Point defects in crystals that contain platinum: distance to the site's neighbours, change in volume per atom and density of states near the Fermi level

We start from a table of 12 point defects in crystals that contain platinum. For each one it gives the distance to the site's neighbours, change in volume per atom and density of states near the Fermi level, as calculated with r2SCAN in the unnamed plane-wave code.

<table>
<tr><th>crystal</th><th>crystal structure</th><th>defect</th><th>mean distance to neighbours (Å)</th><th>change in volume (%)</th><th>DOS within 0.4 eV of the Fermi level (states/eV per atom)</th></tr>
<tr><td>Ga3Pt2</td><td>P-3m1</td><td>11.1% Cd</td><td>2.75</td><td>2.37</td><td>0.23</td></tr>
<tr><td>PdPtSi2</td><td>P2_1/m</td><td>25% Ge, −3% biaxial strain in the (010) plane</td><td>2.63</td><td>1.63</td><td>0.22</td></tr>
<tr><td>Pt3Sn</td><td>Cmmm</td><td>Bi-doped, −1.5% biaxial strain in the (110) plane, cell of 32 atoms</td><td>2.89</td><td>1.08</td><td>0.34</td></tr>
<tr><td>CoPt</td><td>P4/mmm</td><td>Al-doped, cell of 32 atoms</td><td>2.69</td><td>0.73</td><td>0.75</td></tr>
<tr><td>MnFeNi5Pt</td><td>Pmm2</td><td>Au-doped, cell of 32 atoms</td><td>2.65</td><td>0.54</td><td>0.51</td></tr>
<tr><td>Nb3Pt</td><td>Pm-3n</td><td>Hf-doped, cell of 32 atoms</td><td>3.03</td><td>0.52</td><td>1.01</td></tr>
<tr><td>NiPd2PtGe4</td><td>Pm</td><td>6.25% As</td><td>2.54</td><td>0.43</td><td>0.31</td></tr>
<tr><td>Al2Pt</td><td>antifluorite</td><td>6.25% Zn</td><td>2.60</td><td>0.10</td><td>0.36</td></tr>
<tr><td>TiPt3</td><td>Cu3Au type</td><td>Al-doped, cell of 32 atoms</td><td>2.76</td><td>-0.08</td><td>0.84</td></tr>
<tr><td>Cu3Pt</td><td>Cu3Au type</td><td>Pd-doped, cell of 32 atoms</td><td>2.60</td><td>-0.11</td><td>0.46</td></tr>
<tr><td>AlCuPt2</td><td>P4/mmm</td><td>Si-doped, cell of 32 atoms</td><td>2.68</td><td>-0.21</td><td>0.21</td></tr>
<tr><td>Pt2Sn3</td><td>P6_3/mmc</td><td>16.7% Al</td><td>2.95</td><td>-3.85</td><td>0.28</td></tr>
</table>

Comparing the distance to the site's neighbours and the change in volume per atom column, we find no clear trend between them. The largest change in volume per atom in the table is that of Ga3Pt2 with 11.1% Cd, at 2.37 %. At the other end stands Pt2Sn3 with 16.7% Al, with -3.85 %.